Ionisation energy, band gap, mean nearest-neighbour distance and surface energy for a set of films with (100) faces that contain oxygen

This table covers 12 films with (100) faces that contain oxygen. The columns give ionisation energy, band gap, mean nearest-neighbour distance and surface energy, calculated with PBE using VASP.

| crystal | crystal structure | film | ionisation energy (eV) | band gap (eV) | mean nearest-neighbour distance (Å) | surface energy (J/m²) |
|---|---|---|---|---|---|---|
| WO3(100) | P4/ncc | 10.7 Å | 8.61 | 1.4 | 1.80 | 0.767 |
| VAlO4(100) | I-4m2 | 3.7 Å | 7.77 | 2.8 | 1.76 | 0.221 |
| TiO2(100) | Pbcn | 9.2 Å | 7.76 | 2.4 | 1.85 | 1.085 |
| HfTiO4(100) | P-42_1m | 7.1 Å | 7.59 | 2.5 | 1.92 | 0.931 |
| ZrO2(100) | Pca2_1 | 13.3 Å | 7.20 | 3.6 | 2.03 | 1.133 |
| Li2SO4(100) | P2_1/c | 8.1 Å | 7.17 | 5.8 | 1.61 | 0.271 |
| ZrHfTi2O8(100) | I-4m2 | 6.8 Å | 7.15 | 3.1 | 1.87 | 0.654 |
| HfSnO4(100) | C2/m | 10.5 Å | 5.97 | 1.6 | 2.06 | 1.155 |
| Mg2ZnO3(100) | C2/m | 19.2 Å | 5.15 | 2.5 | 2.12 | 0.749 |
| HfO2(100) | P4_2/nmc | 9.0 Å | 5.02 | 3.1 | 2.06 | 1.435 |
| KLaTi2O6(100) | I-42m | 5.5 Å | 4.96 | 3.0 | 1.99 | 0.613 |
| BaLaGaO4(100) | I4mm | 9.9 Å | 4.36 | 2.0 | 2.14 | 0.812 |

Sorting by the ionisation energy roughly sorts the crystals by the mean nearest-neighbour distance in reverse. TiO2(100) and Li2SO4(100) go against the tendency. The ionisation energy is higher for TiO2(100), at 7.76 eV against 7.17 eV. Its mean nearest-neighbour distance is still larger, at 1.85 Å against 1.61 Å. HfSnO4(100) and KLaTi2O6(100) form one more exception. HfSnO4(100) has the higher ionisation energy of the two, 5.97 eV against 4.96 eV. Its mean nearest-neighbour distance is larger all the same, 2.06 Å against 1.99 Å.